GPAW calculations at the PBEsol level gave the mean nearest-neighbour distance, surface energy and work function of 6 films that contain strontium shown in the table.

```
crystal,crystal structure,film,mean nearest-neighbour distance (Å),surface energy (J/m²),work function (eV)
SrCaSi(010),Pnma,4.9 Å,2.929,0.60,2.11
SrGa2CdPd(110),P4/nmm,4.4 Å,2.667,0.91,3.14
SrHf5(110),P2/m,5.6 Å,2.898,0.98,2.68
SrPd2P2(100),I4/mmm,8.4 Å,2.476,1.00,3.80
SrGaCu2(11-20),R-3m,6.4 Å,2.588,1.05,3.51
SrB6(110),Pm-3m,11.8 Å,1.873,3.06,4.95
```

Sorting the crystals by work function gives exactly the reverse of their order by mean nearest-neighbour distance. The mean nearest-neighbour distance is largest for SrCaSi(010) (2.929 Å) and smallest for SrB6(110) (1.873 Å).